For 8 sheets that contain zinc we have calculated the layer spacing and band gap with PBE+D3(BJ), and the runs were done in Quantum ESPRESSO 7.5. The results are tabulated below.

```
crystal                    form  layer spacing (Å)  band gap (eV)
Zn2PBr                 3 layers              6.844          0.000
ZnBi2Se4               2 layers             12.585          0.549
ZnCl2                  5 layers              5.386          3.886
ZnAl2S4                2 layers             11.795          0.000
MgZnCl4                3 layers              5.866          4.374
Zn2PI     turned 180°, I over P              7.566          0.750
ZnCdCl4                3 layers              5.883          3.834
ZnPbTe2                2 layers              8.404          0.905
```

For layer spacing, the extremes are ZnBi2Se4 at 12.585 Å and ZnCl2 at 5.386 Å, the former being the largest and the latter the smallest in the set. By and large, the band gap falls as the layer spacing rises. Crystals whose layer spacing is larger tend to have a band gap that is smaller. It does not hold for ZnPbTe2 against Zn2PBr: layer spacing 8.404 Å against 6.844 Å, but band gap 0.905 eV against 0.000 eV, so the band gap of ZnPbTe2 is larger. Mean layer spacing: 5.712 Å for the 3 crystals that contain chlorine, 9.439 Å for all the others.